For 10 crystals of two elements, the volume per atom and density were computed with HSE12. The program used was VASP 6.6.1. The table summarises the results. Only the mean atomic mass is not a calculated quantity here, as it follows from the formula.

```
crystal	structure	mean atomic mass (u)	volume per atom (Å³)	density (g/cm³)
TaPt	CsCl type	188.0	16.645	18.76
HgTe	wurtzite	164.1	35.000	7.79
AuSn	NiAs type	157.8	22.823	11.48
AuSn	CsCl type	157.8	21.715	12.07
HfSe	WC type	128.7	18.831	11.35
TiPt	CsCl type	121.5	15.662	12.88
InSb	wurtzite	118.3	34.715	5.66
TiSe	WC type	63.4	16.488	6.39
ScN	rock salt	29.5	11.337	4.32
AlN	rock salt	20.5	8.108	4.20
```

The volume per atom ranges from 8.108 Å³ for AlN to 35.000 Å³ for HgTe. When we compare mean atomic mass and volume per atom, we find that the two tend to rise together: a higher mean atomic mass mostly goes with a larger volume per atom. The trend does not hold for TaPt and InSb. Although the mean atomic mass of TaPt is higher (188.0 u compared with 118.3 u), its volume per atom of 16.645 Å³ is smaller than the 34.715 Å³ of InSb.